Calculated minimum direct gap, electron affinity and ionisation energy: films with (110) faces that contain selenium

Each row holds one of 8 films with (110) faces that contain selenium. The columns give minimum direct gap, electron affinity and ionisation energy. The values come from calculations with HSE06@PBE in GPAW. These calculations start from structures relaxed with r2SCAN.

| crystal | crystal structure | film | minimum direct gap (eV) | electron affinity (eV) | ionisation energy (eV) |
|---|---|---|---|---|---|
| Li2Se(110) | antifluorite | 12.8 Å | 4.000 | 1.8 | 5.8 |
| SrMgSe2(110) | P4/mmm | 5.9 Å | 2.342 | 3.0 | 5.3 |
| MgSe(110) | zinc blende | 4.2 Å | 4.101 | 3.0 | 7.1 |
| PbSe(110) | rock salt | 8.6 Å | 1.737 | 3.4 | 5.1 |
| Pb2TeSe(110) | P4mm | 9.5 Å | 1.036 | 3.8 | 4.8 |
| Cd3TeSe2(110) | Cmc2_1 | 8.7 Å | 2.203 | 3.9 | 6.1 |
| GaAgSe2(110) | I-42d | 6.3 Å | 2.449 | 3.9 | 6.4 |
| Cd3SeS2(110) | Cmc2_1 | 12.6 Å | 2.341 | 4.2 | 6.6 |

The minimum direct gap is largest for MgSe(110) (4.101 eV). It is smallest for Pb2TeSe(110) (1.036 eV). The table shows a tendency. As the minimum direct gap grows, the ionisation energy mostly grows as well.

Compare Li2Se(110) with Cd3SeS2(110). The minimum direct gap of Li2Se(110) is larger: 4.000 eV against 2.341 eV. The ionisation energy of Li2Se(110) is lower: 5.8 eV against 6.6 eV. For SrMgSe2(110) the minimum direct gap is 2.342 eV, close to the 2.341 eV of Cd3SeS2(110). The ionisation energy of SrMgSe2(110), 5.3 eV, differs clearly from the 6.6 eV of Cd3SeS2(110).